All values in the table are calculated. They cover the maximum atomic spin moment and gap between filled and empty levels of 14 phosphorus-doped crystals that contain oxygen and come from HSE06@PBE runs in GPAW. Before the calculations, the structures were relaxed using PBE.

<table>
<tr><th>crystal</th><th>crystal structure</th><th>defect</th><th>max. spin moment of an atom (μB)</th><th>gap between filled and empty levels (eV)</th></tr>
<tr><td>SiO2</td><td>rutile</td><td>P-doped, +1% biaxial strain in the (001) plane, cell of 24 atoms</td><td>0.339</td><td>2.12</td></tr>
<tr><td>SiGeO4</td><td>C222_1</td><td>P-doped, cell of 24 atoms</td><td>0.322</td><td>2.68</td></tr>
<tr><td>CsHSO4</td><td>P2_1/c</td><td>P-doped, cell of 28 atoms</td><td>0.302</td><td>1.74</td></tr>
<tr><td>SnSiO4</td><td>Cmmm</td><td>P-doped, cell of 24 atoms</td><td>0.291</td><td>1.76</td></tr>
<tr><td>TaNbO5</td><td>Pm</td><td>P-doped, cell of 28 atoms</td><td>0.291</td><td>1.85</td></tr>
<tr><td>YInO3</td><td>R32</td><td>P-doped, cell of 30 atoms</td><td>0.273</td><td>1.04</td></tr>
<tr><td>HfSn3O8</td><td>Pmmm</td><td>P-doped, cell of 24 atoms</td><td>0.271</td><td>1.26</td></tr>
<tr><td>HfO2</td><td>Pca2_1</td><td>P-doped, cell of 24 atoms</td><td>0.268</td><td>1.70</td></tr>
<tr><td>LaYTa2O8</td><td>P2</td><td>P-doped, cell of 24 atoms</td><td>0.264</td><td>1.28</td></tr>
<tr><td>Mg2GeO4</td><td>P-3m1</td><td>P-doped, cell of 28 atoms</td><td>0.257</td><td>1.10</td></tr>
<tr><td>Ba2ZrHfO6</td><td>P4/mmm</td><td>P-doped, cell of 30 atoms</td><td>0.255</td><td>1.12</td></tr>
<tr><td>MgZn3O4</td><td>Pmm2</td><td>P-doped, cell of 32 atoms</td><td>0.240</td><td>1.05</td></tr>
<tr><td>Mg2Se3C2O3</td><td>C2</td><td>P-doped, cell of 30 atoms</td><td>0.221</td><td>1.10</td></tr>
<tr><td>SrAg4PbO4</td><td>C2</td><td>P-doped, cell of 30 atoms</td><td>0.168</td><td>0.91</td></tr>
</table>

In most cases a crystal with a larger gap between filled and empty levels also has a larger maximum atomic spin moment. One exception is P-doped Ba2ZrHfO6, whose gap between filled and empty levels of 1.12 eV is larger than the 1.04 eV of P-doped YInO3, whilst its maximum atomic spin moment, 0.255 μB, is smaller than 0.273 μB. The 3 crystals that contain silicon have a mean gap between filled and empty levels of 2.19 eV, against 1.29 eV for the rest.